For 10 crystals of three elements we compute the minimum direct gaps with G0W0@PBE, using VASP 6.6.1, and collect the results in the table below. A relaxation with PBE precedes these calculations and fixes the crystal structures. The column of mean atomic masses follows from the formulas and owes nothing to the calculations.

| crystal | structure | minimum direct gap (eV) | mean atomic mass (u) |
|---|---|---|---|
| YTaO4 | P2/c | 6.13 | 55.6 |
| LaAlO3 | I4/mcm | 4.93 | 42.8 |
| LiTaO3 | Cmcm | 5.73 | 47.2 |
| CaCN2 | R-3m | 6.09 | 20.0 |
| CsGaF4 | I-4m2 | 9.65 | 46.4 |
| InBN2 | R3m | 1.52 | 38.4 |
| SrMgBr4 | P4/mmm | 3.88 | 71.9 |
| La3AlO6 | Amm2 | 4.96 | 54.0 |
| LiBiO3 | R-3c | 1.26 | 52.8 |
| NaHO | P2_1/m | 5.66 | 13.3 |

CsGaF4 shows the largest minimum direct gap in the table (9.65 eV), while LiBiO3 shows the smallest (1.26 eV). The data reveal no systematic link between the mean atomic mass and the minimum direct gap. A near match in mean atomic mass between LiTaO3 (47.2 u) and CsGaF4 (46.4 u) does not carry over to the minimum direct gap, which is 5.73 eV for the one and 9.65 eV for the other.